Mean nearest-neighbour distance and surface energy for a set of films with (0001) faces that contain aluminium

Here we present mean nearest-neighbour distance and surface energy for 7 films with (0001) faces that contain aluminium, all calculated with EAM in LAMMPS.

\begin{tabular}{lrrrr}
\hline
crystal & crystal structure & film & mean nearest-neighbour distance (Å) & surface energy (J/m²) \\
\hline
MgAl2(0001) & CdI2 type & 21.5 Å & 2.918 & 0.62 \\
AlAg(0001) & R-3m & 9.0 Å & 2.849 & 0.81 \\
Al(0001) & hcp & 4.7 Å & 2.818 & 0.84 \\
Al3Pt2(0001) & P-3m1 & 10.5 Å & 2.575 & 0.86 \\
AlCu4(0001) & R-3m & 10.4 Å & 2.537 & 1.14 \\
Al3Ni2(0001) & P-3m1 & 4.9 Å & 2.444 & 1.37 \\
Al3Cu2(0001) & P-3m1 & 15.0 Å & 2.444 & 0.99 \\
\hline
\end{tabular}

As a general tendency, the surface energy is lower in crystals whose mean nearest-neighbour distance is larger. AlCu4(0001) and Al3Cu2(0001) go against this trend: AlCu4(0001) has the larger mean nearest-neighbour distance of the two (2.537 Å against 2.444 Å), yet its surface energy is higher (1.14 J/m² against 0.99 J/m²). Al3Ni2(0001) shows the highest surface energy in the table, at 1.37 J/m², while MgAl2(0001) shows the lowest, at 0.62 J/m².